We calculate the formation energy, Debye temperature and mean nearest-neighbour distance of 19 crystals of four elements with PET-OMAD-S in UPET 0.3.1, and the table below gives the results.

| crystal | structure | formation energy (eV/atom) | elastic Debye temperature (K) | mean nearest-neighbour distance (Å) |
|---|---|---|---|---|
| TaV5CN5 | P3m1 | −1.082 | 690.2 | 2.039 |
| Nb2V2WC5 | R-3m | −0.399 | 637.7 | 2.136 |
| Mg4Si3SnN8 | R3m | −0.782 | 635.2 | 1.827 |
| ZrW2MoN4 | P3m1 | −0.718 | 631.5 | 2.169 |
| TiVSi2Ge2 | F222 | −0.477 | 580.6 | 2.532 |
| TaWMo2N4 | Pmm2 | −0.703 | 526.1 | 2.168 |
| MgIn2GeN4 | I-4 | −0.335 | 463.8 | 1.975 |
| Al4SbAsP2 | I-42m | −0.386 | 386.2 | 2.435 |
| YNb5VSn6 | Cmm2 | −0.354 | 358.6 | 2.869 |
| HfTaNb2C2 | P3m1 | −0.602 | 350.8 | 2.195 |
| Al4Sb2AsP | Cm | −0.278 | 332.5 | 2.474 |
| MgZnCdS3 | P3m1 | −0.940 | 277.5 | 2.397 |
| Na2MgSnSe4 | C2/m | −0.906 | 263.3 | 2.755 |
| Ba2CaBiN | P4/mmm | −0.858 | 238.7 | 2.819 |
| Lu3InPt3Sn2 | Amm2 | −1.043 | 222.7 | 2.815 |
| MgZn3Hg2Se6 | Cm | −0.585 | 192.3 | 2.495 |
| MgCd3Te2S2 | R3m | −0.597 | 187.8 | 2.595 |
| AlGaAg2Te4 | I-4 | −0.246 | 184.2 | 2.663 |
| ZnCdHg10Te12 | P1 | −0.129 | 132.7 | 2.724 |

TaV5CN5 gives the lowest formation energy we find in this table, −1.082 eV/atom, while ZnCdHg10Te12 gives the highest formation energy, −0.129 eV/atom. For these crystals, the Debye temperature tells us little about the formation energy: the two show no clear relation. With almost equal Debye temperature, 637.7 K for Nb2V2WC5 and 635.2 K for Mg4Si3SnN8, the two crystals still differ clearly in formation energy (−0.399 eV/atom and −0.782 eV/atom).